Computed Young's modulus and elastic constant C13 across crystals of space group I-4

Below are 13 crystals of space group I-4 with their Young's modulus and elastic constant C13. Each value was computed in tblite at the GFN1-xTB level.

```
crystal    Young's modulus (GPa)  C13 (GPa)
Ga5As4P                       78       44.4
In5As4P                       43       48.6
In4As2PN                      49       51.2
Al4GaAs4P                     80       52.2
Al4GaAs5                      74       52.8
Al4SbAsP2                     82       58.5
Si9Sn                        112       65.1
Si4PbC5                      293      131.1
Si5PbN8                      214      134.2
Si4SnC5                      299      139.4
HfSi5N8                      178      152.8
TiSi5N8                      213      159.7
Si5CN8                       295      179.7
```

A higher Young's modulus usually goes with a higher elastic constant C13 in this table. Not all pairs follow the trend. Si4PbC5 has a higher Young's modulus than HfSi5N8 (293 GPa vs. 178 GPa). Its elastic constant C13 is lower, though: 131.1 GPa vs. 152.8 GPa. The Young's modulus is highest for Si4SnC5 and lowest for In5As4P. The two values are 299 GPa and 43 GPa.